Results for crystals that contain ruthenium: elastic constant C12, volume per atom, longitudinal speed of sound and Debye temperature

The table that follows gives calculated values of elastic constant C12, volume per atom, longitudinal speed of sound and Debye temperature for 8 crystals that contain ruthenium. All calculations were run in the unnamed plane-wave code with PBE.

\begin{tabular}{lrrrrr}
\hline
crystal & structure & C12 (GPa) & volume per atom (Å³) & longitudinal speed of sound (km/s) & elastic Debye temperature (K) \\
\hline
Hf3Ru2 & P6\_3/m & 136 & 19.9 & 3.920 & 201.7 \\
Ba2NaRuO6 & Fm-3m & 49 & 14.4 & 4.895 & 366.4 \\
VRuSb & half-Heusler & 127 & 18.4 & 5.228 & 304.6 \\
TaRuN2 & P-3m1 & 223 & 10.4 & 6.184 & 486.3 \\
TiAlRu2 & Heusler & 148 & 14.1 & 6.407 & 466.6 \\
Al2RhRu & Heusler & 121 & 13.5 & 6.712 & 534.2 \\
RuMoN2 & R-3m & 316 & 9.9 & 6.718 & 446.0 \\
K2RuMoO6 & P4/mmm & 109 & 12.2 & 7.850 & 657.8 \\
\hline
\end{tabular}

No crystal in the table exceeds Hf3Ru2 in volume per atom (19.9 Å³), and none falls below RuMoN2 (9.9 Å³). Broadly speaking, volume per atom and longitudinal speed of sound move in opposite directions: the crystals whose volume per atom is larger mostly show a lower longitudinal speed of sound. A comparison of Al2RhRu with TaRuN2 runs the other way. With 13.5 Å³ against 10.4 Å³, the volume per atom of Al2RhRu is larger, while its longitudinal speed of sound, 6.712 km/s against 6.184 km/s, is higher.

Slightly too large volumes, and therefore slightly too low densities, are usual for PBE.